# Elastic constant C11, entropy at 298 K, maximum zone-centre phonon frequency without LO shift and volume per atom of crystals that contain lutetium

Calculations with PET-OMAD-S in UPET 0.3.1 give the elastic constant C11, entropy at 298 K, maximum zone-centre phonon frequency without LO shift and volume per atom shown here. The set holds 9 crystals that contain lutetium.

\begin{tabular}{lrrrrr}
\hline
crystal & structure & C11 (GPa) & entropy at 298 K (J/(K·mol of atoms)) & max. phonon at Γ, no LO shift (cm⁻¹) & volume per atom (Å³) \\
\hline
RbLuSe2 & R-3m & 66 & 43.11 & 166.0 & 28.7 \\
LuInCu2 & Heusler & 127 & 42.48 & 153.0 & 16.9 \\
LuPd & CsCl type & 145 & 49.09 & 107.2 & 19.6 \\
Lu3PbC & Pm-3m & 188 & 39.81 & 395.5 & 21.3 \\
Lu3TlC & Pm-3m & 190 & 39.82 & 388.8 & 21.1 \\
Lu3InC & Pm-3m & 193 & 38.21 & 388.2 & 21.1 \\
LuPt3 & Cu3Au type & 263 & 42.71 & 146.4 & 16.4 \\
LuN & rock salt & 333 & 24.59 & 335.4 & 12.7 \\
LuOF & R-3m & 333 & 24.57 & 436.9 & 12.7 \\
\hline
\end{tabular}

There is a tendency here. Crystals with a higher elastic constant C11 mostly show a lower entropy at 298 K. Take LuPt3 and Lu3PbC. LuPt3 has the higher elastic constant C11, 263 GPa against 188 GPa. But its entropy at 298 K is higher, 42.71 J/(K·mol of atoms) against 39.81 J/(K·mol of atoms).